Computed density and mean nearest-neighbour distance across crystals that contain lead

For 8 crystals that contain lead, the density and mean nearest-neighbour distance shown below come from calculations with PBEsol, run in the unnamed code. Of all the numbers in the table, only the mean atomic mass is fixed by the formula instead of calculated.

```json
[
  {"crystal": "HfPbO4", "structure": "I4_1md", "mean atomic mass (u)": 74.95, "density (g/cm³)": 9.36, "mean nearest-neighbour distance (Å)": 2.095},
  {"crystal": "HgSnPb2Te4", "structure": "P4mm", "mean atomic mass (u)": 155.51, "density (g/cm³)": 8.26, "mean nearest-neighbour distance (Å)": 3.096},
  {"crystal": "BaCaWPbO6", "structure": "I-4", "mean atomic mass (u)": 66.44, "density (g/cm³)": 7.76, "mean nearest-neighbour distance (Å)": 2.108},
  {"crystal": "HgPbSe2", "structure": "P-4m2", "mean atomic mass (u)": 141.43, "density (g/cm³)": 6.98, "mean nearest-neighbour distance (Å)": 2.738},
  {"crystal": "Sr3Cu2PbO6", "structure": "Cm", "mean atomic mass (u)": 57.76, "density (g/cm³)": 6.69, "mean nearest-neighbour distance (Å)": 2.119},
  {"crystal": "PbSbCl", "structure": "P3m1", "mean atomic mass (u)": 121.47, "density (g/cm³)": 6.47, "mean nearest-neighbour distance (Å)": 3.022},
  {"crystal": "BePbAsP", "structure": "R3m", "mean atomic mass (u)": 80.53, "density (g/cm³)": 6.11, "mean nearest-neighbour distance (Å)": 2.363},
  {"crystal": "K2Ge2Pb2O7", "structure": "P-3", "mean atomic mass (u)": 57.68, "density (g/cm³)": 5.43, "mean nearest-neighbour distance (Å)": 1.981}
]
```

By and large, the higher the mean atomic mass, the larger the mean nearest-neighbour distance. The tendency has exceptions, among them HfPbO4 and Sr3Cu2PbO6. Although the mean atomic mass of HfPbO4 is higher, at 74.95 u against 57.76 u, its mean nearest-neighbour distance is smaller: 2.095 Å against 2.119 Å. HgSnPb2Te4 tops the list for mean nearest-neighbour distance with 3.096 Å, while K2Ge2Pb2O7 comes last with 1.981 Å.